Calculated densities of states near the Fermi level of crystals that contain sulfur

Below you will find 6 crystals that contain sulfur, together with their densities of states near the Fermi level. These numbers were calculated using GPAW 26.7.0 and PBEsol+D3(BJ). Note for beginners: the structures were not relaxed with the same method. That step was done beforehand with r2SCAN+D3(BJ). Bear in mind that the mean atomic mass needs no calculation of this kind, since it comes straight from the formula.

```
crystal      structure  DOS within 0.2 eV of the Fermi level (states/eV per atom)  mean atomic mass (u)
Sn2TeSe2S           Pm                                                       0.10                 92.50
GaIn2SeS3         P3m1                                                       0.41                 67.79
AsS          NiAs type                                                       0.44                 53.49
AsS        zinc blende                                                       0.61                 53.49
AsS          rock salt                                                       0.62                 53.49
AsS           wurtzite                                                       0.84                 53.49
```

In most cases, a crystal whose mean atomic mass is higher has a lower density of states near the Fermi level. The highest density of states near the Fermi level in this table is that of AsS (wurtzite), 0.84 states/eV per atom, while the lowest is that of Sn2TeSe2S, 0.10 states/eV per atom.